**How crystals of space group Cmmm compare in density and volume per atom**

Calculations with PBE in the unnamed code supply the density and volume per atom of 12 crystals of space group Cmmm, which the following table sets side by side. One column, the mean atomic mass, stands apart: the formula determines it, not the calculations.

```
crystal,density (g/cm³),mean atomic mass (u),volume per atom (Å³)
Lu,9.4,175,30.77
Ti3Ta5,12.1,131,18.04
In,6.7,115,28.48
La3Si2O,3.4,81,39.59
Mo3Si,8.0,79,16.43
Mo5Si2,8.6,77,14.87
SrSc3Zn,3.0,58,31.83
FeBiO4,7.4,55,12.36
Zn3S4,3.3,46,23.50
GeP4,3.7,39,17.81
BeAl6,2.4,24,16.94
NaBe3,1.3,13,15.57
```

Between NaBe3, at 1.3 g/cm³, and Ti3Ta5, at 12.1 g/cm³, lie the densities of all the other crystals. Where the mean atomic mass is higher, the density tends to be higher too. The trend does not hold for In and Mo5Si2. The mean atomic mass of In (115 u) exceeds that of Mo5Si2 (77 u), while the density of In (6.7 g/cm³) is lower than the 8.6 g/cm³ of Mo5Si2. Extra space outweighs the extra mass. Each atom of In takes up 28.48 Å³, each atom of Mo5Si2 only 14.87 Å³, so In ends up less dense despite its heavier atoms, because density is mean atomic mass over volume per atom.